These are calculated values, not measured ones: elastic constant C11, mean nearest-neighbour distance and Debye temperature for 11 crystals that contain copper, computed with PET-OMat-S using UPET 0.3.1.

```
crystal     structure  C11 (GPa)  mean nearest-neighbour distance (Å)  elastic Debye temperature (K)
CdCuSe2           R3m      65.72                                2.481                          159.2
In2Cu2Au         P3m1     110.31                                2.633                          197.8
K4CuP2           R-3m      29.77                                2.842                          211.9
Cu2AuAsS4       P-42m      87.84                                2.331                          233.0
CuO          P4_2/mmc     206.81                                1.952                          304.4
Ti3Cu2Mo        P-3m1     204.20                                2.663                          308.1
Ti2CoCuSn2       P3m1     191.81                                2.589                          312.6
CuIr          WC type     400.53                                2.671                          316.6
TiCu        CsCl type     143.66                                2.664                          331.2
AlCu3Pt           R3m     237.10                                2.575                          332.4
Co2CuAg         P-6m2     240.65                                2.562                          338.4
```

I could not find a consistent link between the mean nearest-neighbour distance and the Debye temperature in these data. The extremes of the mean nearest-neighbour distance are K4CuP2 at 2.842 Å and CuO at 1.952 Å. A close match in mean nearest-neighbour distance does not mean a close Debye temperature. In2Cu2Au and Ti3Cu2Mo have 2.633 Å and 2.663 Å, but 197.8 K and 308.1 K.